The table lists the work function and density of states near the Fermi level of 11 films that contain oxygen, all calculated with RPBE in SIESTA. The crystal structures had been relaxed with PBEsol before these calculations.

```
crystal         crystal structure    film  work function (eV)  DOS within 0.2 eV of the Fermi level (states/eV per atom)
TiNbO4(010)                  Cmmm   6.8 Å                 3.9                                                        0.7
RuWO4(100)                   Cmmm  10.1 Å                 5.4                                                        0.6
RuO2(001)                    Pa-3   4.8 Å                 4.9                                                        0.6
Ti2CO(11-20)                 R-3m   6.0 Å                 2.9                                                        0.6
NbVO4(100)                  I-4m2   7.7 Å                 4.2                                                        0.5
WSnO4(100)                   Cmmm  10.2 Å                 4.9                                                        0.4
VO2(100)                 P4_2/mnm   6.8 Å                 5.5                                                        0.4
TiVO4(010)                   Cmmm   9.8 Å                 5.1                                                        0.3
Sr2NbRuO6(100)               I4/m  11.1 Å                 3.5                                                        0.3
NaMoO2(11-20)                R-3m   7.1 Å                 2.0                                                        0.2
InCu3O2(0001)                R-3m   9.7 Å                 4.4                                                        0.1
```

For these crystals, the density of states near the Fermi level and the work function appear unrelated. VO2(100) has the largest work function in the table, 5.5 eV, and NaMoO2(11-20) has the smallest, at 2.0 eV.